## Tabulated lattice parameter b and volume per atom of crystals of space group Pmn2_1 that contain silicon

For 9 crystals of space group Pmn2_1 that contain silicon, the lattice parameter b and volume per atom were calculated with WC in SIESTA. The values are collected in the following table.

| crystal | b (Å) | volume per atom (Å³) |
|---|---|---|
| CoPtSi2 | 5.2775 | 13.33 |
| PdPtSiGe | 5.7348 | 15.62 |
| HfNiSi2 | 5.6371 | 13.89 |
| ScVSi2 | 6.6995 | 15.17 |
| PdPtSi2 | 5.5881 | 14.91 |
| Si3Sn | 8.1218 | 23.58 |
| V2CoRuSi2 | 5.9777 | 12.70 |
| NiPtSi2 | 5.3706 | 13.61 |
| CoNiSi2 | 5.2043 | 11.74 |

Among these crystals, Si3Sn has the largest lattice parameter b, at 8.1218 Å, and CoNiSi2 the smallest, at 5.2043 Å. In general, a larger lattice parameter b goes with a larger volume per atom, although the trend is not strict. The trend does not hold for V2CoRuSi2 and PdPtSi2. Although the lattice parameter b of V2CoRuSi2 is larger, at 5.9777 Å compared with 5.5881 Å, its volume per atom is smaller: 12.70 Å³ against 14.91 Å³. Of the crystals in the table, 4 contain platinum. Their mean lattice parameter b is 5.4928 Å, against 6.3281 Å for the others.